Results for crystals that contain oxygen: minimum direct gaps

For 9 crystals that contain oxygen, the table gives the minimum direct gaps as we calculate them with rSCAN, using GPAW 26.7.0. All structures have already been relaxed with PBEsol, and we use them as they are. We add the mean atomic mass from the formula. It is not a result of the calculations.

| crystal | mean atomic mass (u) | minimum direct gap (eV) |
|---|---|---|
| GeO2 (I4_1/amd) | 34.88 | 3.6 |
| HfSiGeO6 (P2) | 41.69 | 5.2 |
| HfSiO4 (Cmmm) | 45.10 | 2.5 |
| Y2O3 (P-3m1) | 45.16 | 5.3 |
| LiTa2HO6 (R3) | 46.58 | 4.2 |
| ZrHfO4 (Cmmm) | 55.62 | 4.2 |
| WGe3Pb3O12 (R3) | 63.96 | 4.0 |
| HfO2 (fluorite) | 70.16 | 4.4 |
| WSn3Pb3O12 (R3) | 71.24 | 2.6 |

HfSiO4 gives the smallest minimum direct gap we find in this table, 2.5 eV, while Y2O3 gives the largest minimum direct gap, 5.3 eV. Sorting by mean atomic mass leaves the minimum direct gap without a clear pattern. We find nearly the same mean atomic mass for HfSiO4 and Y2O3, 45.10 u and 45.16 u, while their values of minimum direct gap, 2.5 eV and 5.3 eV, differ clearly.